# Crystals that contain rhodium compared by volume per atom and density

We ran CHGNet 0.3.0 calculations in the chgnet package for 11 crystals that contain rhodium, and the table gives their volume per atom and density. The column for mean atomic mass is taken from the formula, not from the calculations.

| crystal | structure | volume per atom (Å³) | mean atomic mass (u) | density (g/cm³) |
|---|---|---|---|---|
| MnRhP4 | P2/m | 13.856 | 46.96 | 5.63 |
| Sr2RhO4 | I4/mmm | 14.180 | 48.88 | 5.72 |
| NaRhO2 | R-3m | 11.184 | 39.47 | 5.86 |
| Rh3Te4 | C2/m | 22.600 | 117.02 | 8.60 |
| ErIn5Rh | P4/mmm | 23.242 | 120.61 | 8.62 |
| RhGe | Pnma | 15.531 | 87.77 | 9.38 |
| CoRh | R-3m | 12.714 | 80.92 | 10.57 |
| CoRh | P4/mmm | 12.617 | 80.92 | 10.65 |
| RhRu7 | Amm2 | 13.979 | 101.30 | 12.03 |
| Rh3Ru7 | P-6m2 | 14.022 | 101.62 | 12.03 |
| PtRh | R-3m | 14.987 | 149.00 | 16.51 |

In most pairs, the crystal with the larger volume per atom also has the higher mean atomic mass. An exception appears with MnRhP4 (volume per atom 13.856 Å³, mean atomic mass 46.96 u) and CoRh (P4/mmm) (volume per atom 12.617 Å³, mean atomic mass 80.92 u): the crystal with the larger volume per atom, MnRhP4, has the lower mean atomic mass. No crystal here exceeds the volume per atom of ErIn5Rh, which is 23.242 Å³, and none falls below that of NaRhO2, which is 11.184 Å³. With a volume per atom of 14.180 Å³ for Sr2RhO4 and 14.022 Å³ for Rh3Ru7, the two are close in volume per atom. Their mean atomic masses, 48.88 u and 101.62 u, are clearly apart.